For 8 crystals that contain oxygen, the density and volume per atom were calculated in the unnamed code with PBE, and the table collects the results.

| crystal | structure | density (g/cm³) | volume per atom (Å³) |
|---|---|---|---|
| Li2NiO2 | P-3m1 | 4.1 | 8.57 |
| InO5 | F-43m | 5.5 | 9.73 |
| Si7N8O2 | P1 | 2.7 | 12.21 |
| Nb2SiO3 | Pc | 5.8 | 12.56 |
| Ba2CeSnO6 | Fm-3m | 6.5 | 16.16 |
| CaTaO | P4/mmm | 8.1 | 16.25 |
| La2SnO4 | I4mm | 6.3 | 17.44 |
| Lu4ZrO | I4/mmm | 8.7 | 25.81 |

For density, the extremes were Lu4ZrO at 8.7 g/cm³ and Si7N8O2 at 2.7 g/cm³. On the whole, the density rose with the volume per atom, though not in every case. This did not hold for Si7N8O2 and Li2NiO2. Si7N8O2 had a larger volume per atom (12.21 Å³, against 8.57 Å³ for Li2NiO2), and yet its density was lower: 2.7 g/cm³ against 4.1 g/cm³. We took density as mean atomic mass over volume per atom, in u/Å³, and converted to g/cm³ with a factor of 1.6605.